# Density, formation energy and mean nearest-neighbour distance of crystals that contain hafnium

The table below lists the density, formation energy and mean nearest-neighbour distance of 14 crystals that contain hafnium, all of which I calculated with PBE in VASP 6.6.1.

```
crystal              density (g/cm³)  formation energy (eV/atom)  mean nearest-neighbour distance (Å)
NaLaHf2Se6 (Amm2)              5.750                      -1.296                               2.6804
HfTiMo2O8 (Pmmm)               6.449                      -2.480                               2.0277
NaLaHfNbO6 (F-43m)             6.543                      -2.941                               2.1846
Ba2CaZrHf2O9 (Amm2)            6.852                      -3.311                               2.2025
Ba2Hf2N3F3 (P4mm)              6.938                      -2.183                               2.2381
Mg2Hf3O8 (P6_3mc)              7.206                      -3.220                               2.0599
HfTiTa2Si8 (Pm)                7.395                      -0.411                               2.5329
HfSnO4 (I4_1/a)                8.625                      -2.519                               2.0265
ZrHfCuP (P2_1/m)               8.936                      -0.819                               2.5224
ZrHf2CrN4 (Pmm2)              10.256                      -1.401                               2.2097
Hf4AlInC2 (P-6m2)             10.590                      -0.742                               2.4703
HfMo2 (cubic Laves)           11.352                      -0.173                               2.8296
Hf3TaNb2C6 (P-3m1)            11.394                      -0.851                               2.2650
HfCrW (Imma)                  13.783                      -0.119                               2.7282
```

On the whole, the formation energy is higher where the mean nearest-neighbour distance is larger. The formation energy of NaLaHf2Se6 is lower than that of Hf4AlInC2 (-1.296 eV/atom against -0.742 eV/atom), even though NaLaHf2Se6 has the larger mean nearest-neighbour distance (2.6804 Å against 2.4703 Å).

I also find the tendency broken by Ba2CaZrHf2O9 and HfTiMo2O8. The mean nearest-neighbour distance of Ba2CaZrHf2O9 is larger, 2.2025 Å compared with 2.0277 Å for HfTiMo2O8, but its formation energy is lower, at -3.311 eV/atom against -2.480 eV/atom. Compare Ba2Hf2N3F3 and Hf3TaNb2C6: similar mean nearest-neighbour distance, 2.2381 Å and 2.2650 Å, but distinctly different formation energy, -2.183 eV/atom and -0.851 eV/atom. I find the highest formation energy for HfCrW and the lowest for Ba2CaZrHf2O9, at -0.119 eV/atom and -3.311 eV/atom respectively.

Because PBE usually overestimates volumes slightly, the densities it gives are slightly too low. Not all of these crystals need be possible to make, and calculations of this kind cannot settle the question. Some exist only on paper.